# Crystals that contain nitrogen: net spin moment per atom and formation energy

We ran PBEsol calculations in GPAW on 18 crystals that contain nitrogen, and what you see in the table are the resulting net spin moment per atom and formation energy. The mean atomic mass isn't something we calculated. It follows directly from the formula.

```json
[
  {"crystal": "Ta4VN5", "structure": "I4/m", "mean atomic mass (u)": 84.5, "net moment per atom (μB)": 0.133, "formation energy (eV/atom)": -1.08},
  {"crystal": "InCo6BiN2", "structure": "P4/mmm", "mean atomic mass (u)": 70.5, "net moment per atom (μB)": 0.566, "formation energy (eV/atom)": 0.03},
  {"crystal": "Ta3NbCr2N6", "structure": "P3", "mean atomic mass (u)": 68.6, "net moment per atom (μB)": 0.185, "formation energy (eV/atom)": -1.00},
  {"crystal": "CrWN2", "structure": "P3m1", "mean atomic mass (u)": 66.0, "net moment per atom (μB)": 0.419, "formation energy (eV/atom)": -0.41},
  {"crystal": "TaCrN2", "structure": "P-6", "mean atomic mass (u)": 65.2, "net moment per atom (μB)": 0.278, "formation energy (eV/atom)": -0.82},
  {"crystal": "HfVN2", "structure": "P4/mmm", "mean atomic mass (u)": 64.4, "net moment per atom (μB)": 0.209, "formation energy (eV/atom)": -1.42},
  {"crystal": "NbRuBr2N2", "structure": "P-6m2", "mean atomic mass (u)": 63.6, "net moment per atom (μB)": 0.583, "formation energy (eV/atom)": 0.03},
  {"crystal": "ZrHf2TiVN5", "structure": "Imm2", "mean atomic mass (u)": 61.7, "net moment per atom (μB)": 0.097, "formation energy (eV/atom)": -1.71},
  {"crystal": "Co3InN", "structure": "Pm-3m", "mean atomic mass (u)": 61.1, "net moment per atom (μB)": 0.525, "formation energy (eV/atom)": -0.13},
  {"crystal": "HfNbCrN3", "structure": "P3m1", "mean atomic mass (u)": 60.9, "net moment per atom (μB)": 0.000, "formation energy (eV/atom)": -1.19},
  {"crystal": "Zr4HfVN6", "structure": "Pm", "mean atomic mass (u)": 56.5, "net moment per atom (μB)": 0.069, "formation energy (eV/atom)": -1.77},
  {"crystal": "ScInCo6N2", "structure": "P4/mmm", "mean atomic mass (u)": 54.1, "net moment per atom (μB)": 0.532, "formation energy (eV/atom)": -0.25},
  {"crystal": "Fe3NiN", "structure": "Pm-3m", "mean atomic mass (u)": 48.0, "net moment per atom (μB)": 1.525, "formation energy (eV/atom)": -0.08},
  {"crystal": "Nb2CrN3", "structure": "P-6m2", "mean atomic mass (u)": 46.6, "net moment per atom (μB)": 0.205, "formation energy (eV/atom)": -0.97},
  {"crystal": "Fe2NClF2", "structure": "Pmmm", "mean atomic mass (u)": 33.2, "net moment per atom (μB)": 0.701, "formation energy (eV/atom)": -0.88},
  {"crystal": "BaNi2N2O8", "structure": "R-3", "mean atomic mass (u)": 31.6, "net moment per atom (μB)": 0.000, "formation energy (eV/atom)": -0.72},
  {"crystal": "TiVCN", "structure": "P3m1", "mean atomic mass (u)": 31.2, "net moment per atom (μB)": 0.157, "formation energy (eV/atom)": -0.77},
  {"crystal": "Sc2CrN2O2", "structure": "P-6m2", "mean atomic mass (u)": 28.8, "net moment per atom (μB)": 0.189, "formation energy (eV/atom)": -1.94}
]
```

If you sort by formation energy, you'll see that the net spin moment per atom mostly goes up along with it, so a higher formation energy tends to come with a larger net spin moment per atom. If you compare BaNi2N2O8 with HfVN2, it goes against the trend. BaNi2N2O8 has the higher formation energy (−0.72 eV/atom against −1.42 eV/atom), and still its net spin moment per atom (0.000 μB) is smaller than that of HfVN2 (0.209 μB). Averaged over the 4 crystals that contain hafnium, the net spin moment per atom is 0.094 μB, while the others come to 0.428 μB.